Here are 11 crystals that contain carbon, each with its density, minimum direct gap, volume per atom and formation energy as calculated by revPBE. The calculations were run in SIESTA.

```
crystal    structure  density (g/cm³)  minimum direct gap (eV)  volume per atom (Å³)  formation energy (eV/atom)
SnCO4            I-4             4.01                      3.1                  13.4                     -1.0067
B4C             R-3m             2.42                      1.5                   7.6                     -0.0465
BPC2            Pmm2             3.19                      1.0                   8.6                      0.1910
MgB2C2         P-3m1             3.04                      2.8                   7.6                     -0.0041
MgAl2C2        P-3m1             2.87                      2.9                  11.8                     -0.1025
TaGaC2        P6_3mc             8.11                      1.1                  14.1                      0.2375
SiC      zinc blende             3.11                      4.6                  10.7                     -0.2347
BC2N            Pmm2             3.36                      1.9                   6.0                     -0.2129
Si2CO6            C2             2.84                      6.2                  10.7                     -1.8489
SiC         wurtzite             3.12                      3.9                  10.7                     -0.2225
VGaC2         P6_3mc             4.77                      0.8                  12.6                      0.3716
```

The highest formation energy belongs to VGaC2 (0.3716 eV/atom), while Si2CO6 has the lowest (-1.8489 eV/atom). The minimum direct gap and the formation energy are broadly linked in an inverse way, in that crystals with a larger minimum direct gap mostly show a lower formation energy.

Compare MgB2C2 and B4C: the minimum direct gap is larger for MgB2C2 (2.8 eV, against 1.5 eV), while the formation energy is higher (-0.0041 eV/atom, against -0.0465 eV/atom). On average, the formation energy is -0.7687 eV/atom for the 3 crystals that contain silicon and -0.0716 eV/atom for the remaining ones.